We calculated the density, formation energy and mean nearest-neighbour distance of 13 crystals of four elements with PBEsol in VASP. The results are collected in the table below. The mean atomic mass in the table is not a result of the calculations. It follows directly from the chemical formula.

```json
[
  {"crystal": "CaCoCO2 (P4/mmm)", "density (g/cm³)": 4.46, "formation energy (eV/atom)": -0.6904, "mean atomic mass (u)": 28.60, "mean nearest-neighbour distance (Å)": 1.999},
  {"crystal": "Al2B2SbN3 (P3m1)", "density (g/cm³)": 4.48, "formation energy (eV/atom)": -0.4480, "mean atomic mass (u)": 29.92, "mean nearest-neighbour distance (Å)": 1.737},
  {"crystal": "YScMn2O6 (P-3m1)", "density (g/cm³)": 4.86, "formation energy (eV/atom)": -2.6725, "mean atomic mass (u)": 33.97, "mean nearest-neighbour distance (Å)": 1.959},
  {"crystal": "Al3Ga3As2N4 (Cm)", "density (g/cm³)": 4.94, "formation energy (eV/atom)": -0.6748, "mean atomic mass (u)": 41.33, "mean nearest-neighbour distance (Å)": 2.016},
  {"crystal": "Y2TaNbO8 (C222)", "density (g/cm³)": 5.51, "formation energy (eV/atom)": -3.2337, "mean atomic mass (u)": 48.30, "mean nearest-neighbour distance (Å)": 2.009},
  {"crystal": "NbV3Si3Ge (Pm)", "density (g/cm³)": 6.02, "formation energy (eV/atom)": -0.3508, "mean atomic mass (u)": 50.33, "mean nearest-neighbour distance (Å)": 2.529},
  {"crystal": "Li3PdOs3O8 (R-3m)", "density (g/cm³)": 8.93, "formation energy (eV/atom)": -0.9333, "mean atomic mass (u)": 55.06, "mean nearest-neighbour distance (Å)": 2.083},
  {"crystal": "BeCd5Se3S3 (P3m1)", "density (g/cm³)": 5.07, "formation energy (eV/atom)": -0.5495, "mean atomic mass (u)": 75.35, "mean nearest-neighbour distance (Å)": 2.464},
  {"crystal": "AlGa2Sb2As (I-4m2)", "density (g/cm³)": 6.28, "formation energy (eV/atom)": 0.0177, "mean atomic mass (u)": 80.81, "mean nearest-neighbour distance (Å)": 2.747},
  {"crystal": "La2Ru6Si3Ge (P-6m2)", "density (g/cm³)": 8.71, "formation energy (eV/atom)": -0.5938, "mean atomic mass (u)": 86.76, "mean nearest-neighbour distance (Å)": 2.554},
  {"crystal": "Sc3CdAg2Sn3 (Amm2)", "density (g/cm³)": 7.14, "formation energy (eV/atom)": -0.4769, "mean atomic mass (u)": 91.02, "mean nearest-neighbour distance (Å)": 2.819},
  {"crystal": "MgZn2Hg3Te6 (P3m1)", "density (g/cm³)": 6.54, "formation energy (eV/atom)": -0.3146, "mean atomic mass (u)": 126.87, "mean nearest-neighbour distance (Å)": 2.732},
  {"crystal": "Cs2AgBiI6 (P4/mmm)", "density (g/cm³)": 5.14, "formation energy (eV/atom)": -0.9927, "mean atomic mass (u)": 134.41, "mean nearest-neighbour distance (Å)": 3.181}
]
```

Among these crystals, the mean nearest-neighbour distance ranges from 1.737 Å for Al2B2SbN3 to 3.181 Å for Cs2AgBiI6. In general, the mean atomic mass is higher where the mean nearest-neighbour distance is larger, although there are exceptions.

Compare CaCoCO2 and Al2B2SbN3. CaCoCO2 has the larger mean nearest-neighbour distance, 1.999 Å against 1.737 Å. Its mean atomic mass, however, is lower: 28.60 u against 29.92 u. Compare AlGa2Sb2As and MgZn2Hg3Te6. Their mean nearest-neighbour distances are close, 2.747 Å against 2.732 Å. Their mean atomic masses are not: 80.81 u against 126.87 u.